### Crystals that contain silicon: minimum optical phonon frequency, formation energy and maximum zone-centre phonon frequency without LO shift

Below are 6 crystals that contain silicon with their minimum optical phonon frequency, formation energy and maximum zone-centre phonon frequency without LO shift. All values come from MACE-MPA-0 calculations run in MACE 0.3.16.

```
crystal	min. optical phonon at Γ (cm⁻¹)	formation energy (eV/atom)	max. phonon at Γ, no LO shift (cm⁻¹)
Ta2Ni3Ru2Si8 (R3m)	35.0	-0.29	343.2
SnSiO4 (P6_3)	-66.2	-2.19	1062.1
VMnSi2 (P2_1)	132.6	-0.44	421.2
Au4SiPbSb4 (Amm2)	11.8	0.10	357.8
SiGe2Pb (R3m)	51.9	0.21	306.3
HfSiSn2O8 (Cmmm)	114.8	-2.44	786.4
```

The formation energy mostly runs against the maximum zone-centre phonon frequency without LO shift. A crystal whose maximum zone-centre phonon frequency without LO shift is higher usually has a lower formation energy. The tendency does not hold for SnSiO4 and HfSiSn2O8. With a maximum zone-centre phonon frequency without LO shift of 1062.1 cm⁻¹ against 786.4 cm⁻¹, SnSiO4 still has a formation energy of -2.19 eV/atom, which is higher than the -2.44 eV/atom of HfSiSn2O8. The table lists imaginary phonon frequencies as negative numbers. Where one appears, the structure is not stable in this form.